### Table: band gap and electronic permittivity of crystals of two elements

The table lists the band gap and electronic permittivity of 7 crystals of two elements, calculated with PBE+D3 in Quantum ESPRESSO. Before the present calculations, each structure was relaxed with PBEsol.

| crystal | structure | band gap (eV) | electronic relative permittivity |
|---|---|---|---|
| MgO | wurtzite | 3.5 | 3.0 |
| AgCl | rock salt | 0.9 | 5.3 |
| KCl | rock salt | 5.3 | 2.3 |
| SiC | zinc blende | 1.4 | 6.9 |
| SiO2 | rutile | 5.4 | 3.4 |
| BP | wurtzite | 1.0 | 9.1 |
| BN | wurtzite | 5.3 | 4.5 |

- As a rule, the electronic permittivity falls as the band gap rises, although individual crystals deviate.
- Compare SiO2 and KCl: the band gap is 5.4 eV for SiO2 and 5.3 eV for KCl, so SiO2 has the larger band gap. Its electronic permittivity is nevertheless higher, at 3.4 against 2.3.
- The largest and smallest values of electronic permittivity are found for BP (9.1) and KCl (2.3) respectively.